We ran PBEsol calculations in VASP 6.6.1 on 8 crystals of four elements, and what you see in the table are the resulting volume per atom, degree of spin polarisation near the Fermi level and net spin moment per atom.

| crystal | structure | volume per atom (Å³) | degree of spin polarisation (%) | net moment per atom (μB) |
|---|---|---|---|---|
| Sr2CrGeO6 | Fm-3m | 11.026 | 100.00 | 0.20 |
| Sc2NiBiO6 | R3 | 11.635 | 99.87 | 0.10 |
| EuSiCO | P3m1 | 15.844 | 68.75 | 1.54 |
| MgFePb2O4 | Pmmm | 14.037 | 65.89 | 0.37 |
| Y2Co2S3O3 | P-4m2 | 14.553 | 32.19 | 0.13 |
| InCo3BiS2 | R-3m | 15.604 | 28.58 | 0.12 |
| Ti2CrC2N | I4mm | 9.188 | 25.11 | 0.21 |
| BaVSO2 | P4/mmm | 14.983 | 19.25 | 0.07 |

Degree of spin polarisation near the Fermi level and volume per atom don't seem to be connected in any clear way for these crystals. For volume per atom, the two ends are EuSiCO at 15.844 Å³ and Ti2CrC2N at 9.188 Å³.